# The mean nearest-neighbour distance and density of states near the Fermi level of crystals of space group R3m, calculated

Listed below are 15 crystals of space group R3m with their mean nearest-neighbour distance and density of states near the Fermi level. All values were calculated with LDA, using CP2K 2026.2.

```json
[
  {"crystal": "SiSn2C", "mean nearest-neighbour distance (Å)": 2.1215, "DOS within 0.2 eV of the Fermi level (states/eV per atom)": 0.39},
  {"crystal": "Al2Ga3As3N2", "mean nearest-neighbour distance (Å)": 2.1391, "DOS within 0.2 eV of the Fermi level (states/eV per atom)": 0.07},
  {"crystal": "NiS", "mean nearest-neighbour distance (Å)": 2.1840, "DOS within 0.2 eV of the Fermi level (states/eV per atom)": 0.46},
  {"crystal": "InBAs2", "mean nearest-neighbour distance (Å)": 2.2067, "DOS within 0.2 eV of the Fermi level (states/eV per atom)": 0.12},
  {"crystal": "MgSiAsP", "mean nearest-neighbour distance (Å)": 2.3361, "DOS within 0.2 eV of the Fermi level (states/eV per atom)": 0.37},
  {"crystal": "CdGeP2", "mean nearest-neighbour distance (Å)": 2.3404, "DOS within 0.2 eV of the Fermi level (states/eV per atom)": 0.26},
  {"crystal": "InBSb2", "mean nearest-neighbour distance (Å)": 2.4058, "DOS within 0.2 eV of the Fermi level (states/eV per atom)": 0.19},
  {"crystal": "AlGaSbP", "mean nearest-neighbour distance (Å)": 2.4240, "DOS within 0.2 eV of the Fermi level (states/eV per atom)": 0.03},
  {"crystal": "ZrTiTe2N", "mean nearest-neighbour distance (Å)": 2.4583, "DOS within 0.2 eV of the Fermi level (states/eV per atom)": 0.37},
  {"crystal": "Ge3Sn", "mean nearest-neighbour distance (Å)": 2.4706, "DOS within 0.2 eV of the Fermi level (states/eV per atom)": 0.04},
  {"crystal": "ZnSnPbS4", "mean nearest-neighbour distance (Å)": 2.4835, "DOS within 0.2 eV of the Fermi level (states/eV per atom)": 0.28},
  {"crystal": "InBBi2", "mean nearest-neighbour distance (Å)": 2.5060, "DOS within 0.2 eV of the Fermi level (states/eV per atom)": 0.49},
  {"crystal": "Hg2AsI", "mean nearest-neighbour distance (Å)": 2.6556, "DOS within 0.2 eV of the Fermi level (states/eV per atom)": 0.09},
  {"crystal": "SiPbBi2", "mean nearest-neighbour distance (Å)": 2.7868, "DOS within 0.2 eV of the Fermi level (states/eV per atom)": 0.48},
  {"crystal": "GaGe2BiTe5", "mean nearest-neighbour distance (Å)": 2.8706, "DOS within 0.2 eV of the Fermi level (states/eV per atom)": 0.32}
]
```

At the top of the range in density of states near the Fermi level stands InBBi2, with 0.49 states/eV per atom. At the bottom stands AlGaSbP, with 0.03 states/eV per atom. There is no clear relation between the density of states near the Fermi level and the mean nearest-neighbour distance in this table.

InBAs2 0.12 states/eV per atom, InBSb2 0.19 states/eV per atom, InBBi2 0.49 states/eV per atom: with one element going down the group, the density of states near the Fermi level increases each time. The 3 crystals that contain bismuth have a mean density of states near the Fermi level of 0.43 states/eV per atom. The others average 0.22 states/eV per atom.

Whether every one of these crystals can actually be made is not something these calculations reveal. Some are known only on paper.